**Calculated band gap, density and mean nearest-neighbour distance for crystals that contain tellurium**

We calculated the band gap, density and mean nearest-neighbour distance of 17 crystals that contain tellurium with PBE+D3(BJ), using CP2K, and list them in the table.

| crystal | band gap (eV) | density (g/cm³) | mean nearest-neighbour distance (Å) |
|---|---|---|---|
| AgAuTe4 (P2/c) | 0.00 | 8.2 | 2.734 |
| Bi2TeI (R-3m) | 0.00 | 7.5 | 3.117 |
| Sn4Te2SeS5 (Pm) | 0.00 | 5.3 | 2.690 |
| GaTlTeSe (P-6m2) | 0.00 | 6.6 | 2.702 |
| Li2GePbTe4 (I-4) | 0.00 | 4.9 | 2.719 |
| Hg4Te2SeS (Pm) | 0.00 | 7.6 | 2.671 |
| Bi2Te2S (R-3m) | 0.15 | 7.6 | 3.022 |
| GaCuTeS (I2_12_12_1) | 0.24 | 5.4 | 2.390 |
| Bi2Sb2Te3S3 (R3m) | 0.39 | 6.7 | 2.882 |
| Cd3Te2Se (P31m) | 0.42 | 5.7 | 2.730 |
| Zn2TeSe (P3m1) | 0.49 | 5.5 | 2.511 |
| Zn4Te3S (P-43m) | 1.07 | 5.4 | 2.486 |
| MgZn3Te4 (Amm2) | 1.27 | 5.1 | 2.660 |
| Cs2KTeH (P4/mmm) | 1.58 | 3.8 | 3.079 |
| MgZnTe2 (P-4m2) | 1.59 | 4.6 | 2.696 |
| Mg5TeSe2S2 (I-4m2) | 1.83 | 3.0 | 2.551 |
| CsK2TeH (P4/mmm) | 2.19 | 3.3 | 2.983 |

Of the crystals in the table, AgAuTe4 has the highest density, at 8.2 g/cm³, while Mg5TeSe2S2 has the lowest, at 3.0 g/cm³. The density and the band gap largely run against each other: a higher density usually comes with a smaller band gap. Cd3Te2Se and Li2GePbTe4 provide a counterexample. The density of Cd3Te2Se is higher (5.7 g/cm³ against 4.9 g/cm³), but the band gap of Cd3Te2Se is larger (0.42 eV against 0.00 eV). Another counterexample follows from comparing Bi2Sb2Te3S3 with Sn4Te2SeS5. Although the density of Bi2Sb2Te3S3 is higher (6.7 g/cm³ against 5.3 g/cm³), the band gap of Bi2Sb2Te3S3 is larger, with 0.39 eV compared with 0.00 eV for Sn4Te2SeS5.